The ionisation energy, electron affinity and minimum direct gap reported here for 12 sheets that contain tin are calculated values. I obtained them with HSE06, as implemented in VASP 6.6.1, and list them in the table. For the geometries, I used structures relaxed beforehand with a different method, PBE+D3(BJ).

| crystal | form | ionisation energy (eV) | electron affinity (eV) | minimum direct gap (eV) |
|---|---|---|---|---|
| PtSnS4 | 3 layers | 6.6 | 4.856 | 1.9 |
| Sn2SeS3 | 4 layers | 6.9 | 5.354 | 1.6 |
| HfSnS4 | 2 layers | 7.2 | 6.106 | 1.8 |
| SnSe2 | single layer | 6.5 | 5.079 | 1.8 |
| Pt3SnS8 | single layer | 6.9 | 4.545 | 2.6 |
| Hf2TiSnS8 | 2 layers | 6.9 | 5.655 | 1.5 |
| HfSnSe2S2 | 2 layers | 6.3 | 6.206 | 1.1 |
| ZrSnS4 | 2 layers | 7.2 | 6.149 | 1.8 |
| Sn2Se3S | 2 layers | 6.6 | 5.186 | 1.5 |
| Zr2PtSnS8 | 2 layers | 7.0 | 5.088 | 1.9 |
| ZrSn3Se8 | single layer | 6.5 | 5.656 | 0.9 |
| SnS2 | turned 180°, S over a deeper S | 7.3 | 5.044 | 2.5 |

The minimum direct gap ranges from 0.9 eV for ZrSn3Se8 to 2.6 eV for Pt3SnS8. As a rule, though not without exception, a crystal with a larger electron affinity has a smaller minimum direct gap here. This does not hold for HfSnS4 and Sn2Se3S. Although HfSnS4 has the larger electron affinity (6.106 eV against 5.186 eV), its minimum direct gap (1.8 eV) is larger than that of Sn2Se3S (1.5 eV).